Computed density and mean nearest-neighbour distance for crystals of space group I4/m that contain tellurium

Using UPET at the PET-OMAD-S level, we calculated the density and mean nearest-neighbour distance of 13 crystals of space group I4/m that contain tellurium. The table summarizes the results. The column of mean atomic mass is derived from the formula alone.

```
crystal	density (g/cm³)	mean atomic mass (u)	mean nearest-neighbour distance (Å)
Ba2CaTeO6	5.95	53.83	2.1797
B2Te5	6.15	94.23	2.3890
Mg5TeS4	3.28	37.74	2.5404
Tl2TeS4	5.73	94.94	2.5905
Mg5TeSe4	4.40	56.50	2.6837
Ti5Te4	6.67	83.30	2.7669
Mg2CdWTe6	6.29	111.05	2.8015
In2Te5	6.21	123.95	2.8584
Hf5Te4	11.05	155.87	2.9101
Zr5Te4	7.31	107.39	2.9285
Tl2Te5	7.32	149.54	2.9299
Y5AuTe4	6.96	115.19	2.9345
CdPb4Te5	8.17	157.92	3.0902
```

A larger mean nearest-neighbour distance mostly goes with a higher mean atomic mass. Y5AuTe4 departs from this trend: its mean nearest-neighbour distance of 2.9345 Å exceeds the 2.9101 Å of Hf5Te4, yet its mean atomic mass of 115.19 u is lower than the 155.87 u of Hf5Te4. At the extremes of mean nearest-neighbour distance lie CdPb4Te5, with 3.0902 Å, and Ba2CaTeO6, with 2.1797 Å. Going down the group for the varied element, the mean nearest-neighbour distance changes direction along the way (Ti5Te4 2.7669 Å, Zr5Te4 2.9285 Å, Hf5Te4 2.9101 Å). Hf5Te4 (mean nearest-neighbour distance 2.9101 Å, mean atomic mass 155.87 u) and Zr5Te4 (mean nearest-neighbour distance 2.9285 Å, mean atomic mass 107.39 u) match in mean nearest-neighbour distance but not in mean atomic mass.